### Computed minimum direct gaps of crystals that contain aluminium

For 10 crystals that contain aluminium I ran G0W0@PBE calculations in VASP 6.6.1. The table gives the resulting minimum direct gaps. The geometries come from an earlier PBE relaxation. The mean atomic mass is not computed. I derived it from the formula.

```
crystal	structure	mean atomic mass (u)	minimum direct gap (eV)
Al2GaSb3	P3m1	81	0.9
AlGaInAs3	Imm2	73	1.0
AlGaIn2AsP3	Pmm2	62	1.4
InAlN2	P-6m2	42	1.9
Al5InP6	Cm	36	2.7
ScAlGa2O6	Cm	31	4.6
Al3GaP2N2	Pm	30	1.8
Sc2AlN3	I-4m2	26	3.5
ScAlO3	R3c	24	7.4
AlF3	R-3c	21	12.2
```

A higher mean atomic mass tends to go with a smaller minimum direct gap, though not in every case. Al5InP6 and Al3GaP2N2 go against this. Al5InP6 has the higher mean atomic mass (36 u against 30 u), yet its minimum direct gap is larger: 2.7 eV against 1.8 eV.